### Summary of formation energy, density, mean nearest-neighbour distance and density of states near the Fermi level for crystals of space group Fm-3m

Using VASP 6.6.1 with SCAN, we calculated the formation energy, density, mean nearest-neighbour distance and density of states near the Fermi level of 15 crystals of space group Fm-3m. The table summarizes the values.

<table>
<tr><th>crystal</th><th>formation energy (eV/atom)</th><th>density (g/cm³)</th><th>mean nearest-neighbour distance (Å)</th><th>DOS within 0.2 eV of the Fermi level (states/eV per atom)</th></tr>
<tr><td>BaWF6</td><td>−3.01</td><td>3.9</td><td>2.04</td><td>1.8</td></tr>
<tr><td>Li3La</td><td>0.19</td><td>2.5</td><td>3.25</td><td>1.1</td></tr>
<tr><td>Ca6SiGeN2</td><td>−0.81</td><td>2.8</td><td>2.59</td><td>0.8</td></tr>
<tr><td>Ca6SiSnN2</td><td>−0.85</td><td>3.1</td><td>2.62</td><td>0.7</td></tr>
<tr><td>Ca6AuSiN2</td><td>−0.86</td><td>3.7</td><td>2.59</td><td>0.6</td></tr>
<tr><td>Ca6SiBiN2</td><td>−0.97</td><td>3.7</td><td>2.62</td><td>0.5</td></tr>
<tr><td>LaMg3</td><td>−0.14</td><td>3.4</td><td>3.24</td><td>0.5</td></tr>
<tr><td>Pd3Sn</td><td>−0.46</td><td>11.4</td><td>2.74</td><td>0.4</td></tr>
<tr><td>Li3Au</td><td>−0.51</td><td>6.1</td><td>2.68</td><td>0.3</td></tr>
<tr><td>CsLaTa2O6</td><td>−2.89</td><td>9.0</td><td>2.21</td><td>0.3</td></tr>
<tr><td>KLaTa2O6</td><td>−3.05</td><td>8.2</td><td>2.17</td><td>0.3</td></tr>
<tr><td>Ag3Au</td><td>−0.03</td><td>12.7</td><td>2.81</td><td>0.3</td></tr>
<tr><td>Ba2TiNbO6</td><td>−3.31</td><td>6.4</td><td>2.19</td><td>0.2</td></tr>
<tr><td>Au3Sn</td><td>0.01</td><td>15.7</td><td>2.90</td><td>0.2</td></tr>
<tr><td>Cu3Sn</td><td>0.07</td><td>9.3</td><td>2.62</td><td>0.2</td></tr>
</table>

Of the crystals in the table, Au3Sn has the highest density, at 15.7 g/cm³, and Li3La has the lowest, at 2.5 g/cm³. The density of states near the Fermi level and the density mostly move in opposite directions. A crystal with a higher density of states near the Fermi level usually has a lower density.

One exception: Pd3Sn has a higher density of states near the Fermi level than Ba2TiNbO6 (0.4 states/eV per atom against 0.2 states/eV per atom), while the density of Pd3Sn is higher (11.4 g/cm³ against 6.4 g/cm³). A further exception appears for BaWF6 and Ca6SiSnN2. Although the density of states near the Fermi level of BaWF6 (1.8 states/eV per atom) is higher than that of Ca6SiSnN2 (0.7 states/eV per atom), the density of BaWF6, 3.9 g/cm³, is higher than the 3.1 g/cm³ found for Ca6SiSnN2. Of the crystals in the table, 4 contain calcium. Their mean density is 3.3 g/cm³, while the remaining crystals average 8.1 g/cm³.